Listed below are 19 crystals of space group Pm together with their formation energy, density of states near the Fermi level and volume per atom. All values were calculated with PBEsol using the unnamed code.

| crystal | formation energy (eV/atom) | DOS within 0.2 eV of the Fermi level (states/eV per atom) | volume per atom (Å³) |
|---|---|---|---|
| ZrHfSiGe | -0.87 | 0.273 | 17.46 |
| PdPt3Si3Ge | -0.66 | 0.249 | 15.12 |
| Co2NiIrSi4 | -0.65 | 0.410 | 12.09 |
| Co2Pt2Si3Ge | -0.64 | 0.238 | 13.40 |
| PdPt3Si2Ge2 | -0.62 | 0.249 | 15.46 |
| CoPt3SiGe3 | -0.53 | 0.313 | 14.92 |
| CoPd3Si2Ge2 | -0.53 | 0.293 | 14.33 |
| CoPdSiGe | -0.52 | 0.322 | 13.51 |
| Ni2PdIrSi2Ge2 | -0.51 | 0.301 | 13.79 |
| Ni3PdSi2Ge2 | -0.48 | 0.300 | 13.18 |
| Ta3IrSi4 | -0.40 | 0.367 | 14.91 |
| Nb3Ni3Si2GeSn | -0.39 | 0.604 | 15.36 |
| FeNi3B4 | -0.36 | 0.421 | 7.78 |
| Zn3Pt3Ge2 | -0.34 | 0.321 | 15.59 |
| Ni3Au3Sn2 | -0.09 | 0.481 | 15.66 |
| FePt3B4 | -0.06 | 0.361 | 9.90 |
| Ni3Ag3Sn2 | -0.01 | 0.480 | 15.40 |
| CoAg2Sn | 0.16 | 0.779 | 16.38 |
| Ni4CuAgBi2 | 0.17 | 0.751 | 15.63 |

In general, the density of states near the Fermi level is higher where the formation energy is higher. This does not hold for every pair. Ni3PdSi2Ge2 has a higher formation energy than Co2NiIrSi4 (-0.48 eV/atom against -0.65 eV/atom), but a lower density of states near the Fermi level (0.300 states/eV per atom against 0.410 states/eV per atom). A further exception is seen for FePt3B4 and Nb3Ni3Si2GeSn, where FePt3B4 has the higher formation energy (-0.06 eV/atom vs. -0.39 eV/atom) while its density of states near the Fermi level, 0.361 states/eV per atom, is lower than that of Nb3Ni3Si2GeSn, 0.604 states/eV per atom. The mean formation energy is 0.11 eV/atom for the 3 crystals that contain silver and -0.48 eV/atom for all others. For Ni4CuAgBi2, a formation energy of 0.17 eV/atom is calculated, which is the highest in the table. The lowest formation energy is that of ZrHfSiGe, -0.87 eV/atom.